# Computed formation energy and volume per atom for crystals of space group Pnma

This table lists the formation energy and volume per atom of 8 crystals of space group Pnma, calculated with PBE in the unnamed code.

| crystal | formation energy (eV/atom) | volume per atom (Å³) |
|---|---|---|
| HfSeO5 | -1.7794 | 17.7 |
| NaMnAsO4 | -1.5070 | 13.2 |
| SnSO5 | -1.2252 | 15.6 |
| HfSi | -0.8129 | 17.2 |
| TiSi | -0.7735 | 14.9 |
| TiNiGe | -0.6806 | 14.0 |
| Co2Si | -0.4438 | 10.6 |
| BiSbSe3 | -0.3123 | 30.3 |

The formation energy ranges from -1.7794 eV/atom for HfSeO5 up to -0.3123 eV/atom for BiSbSe3. Knowing the volume per atom of a crystal here doesn't tell you much about its formation energy. The 3 crystals that contain oxygen have a mean formation energy of -1.5039 eV/atom, the others one of -0.6046 eV/atom.

With PBE, calculated volumes are usually slightly too large, and the densities therefore slightly too low.